## Table: maximum zone-centre phonon frequency without LO shift and minimum optical phonon frequency for crystals that contain tellurium

Here we collect 7 crystals that contain tellurium and their maximum zone-centre phonon frequency without LO shift and minimum optical phonon frequency. Every value was calculated with revPBE+D3, using SIESTA 5.4.2.

```
crystal     structure  max. phonon at Γ, no LO shift (cm⁻¹)  min. optical phonon at Γ (cm⁻¹)
HgTe         wurtzite                                   148                             19.5
Zn2CdTe3       C222_1                                   196                             21.6
Ga2TeSe           R3m                                   292                             46.0
MgHg2Te2Se       P3m1                                   299                             12.6
MgCd2Te2Se       P3m1                                   305                             17.5
MgZn2Te2Se       P3m1                                   325                             31.7
Zn3TeSeS         P3m1                                   340                             31.6
```

The highest minimum optical phonon frequency in the table belongs to Ga2TeSe (46.0 cm⁻¹), the lowest minimum optical phonon frequency to MgHg2Te2Se (12.6 cm⁻¹). The maximum zone-centre phonon frequency without LO shift and the minimum optical phonon frequency show no obvious trend against each other in this set.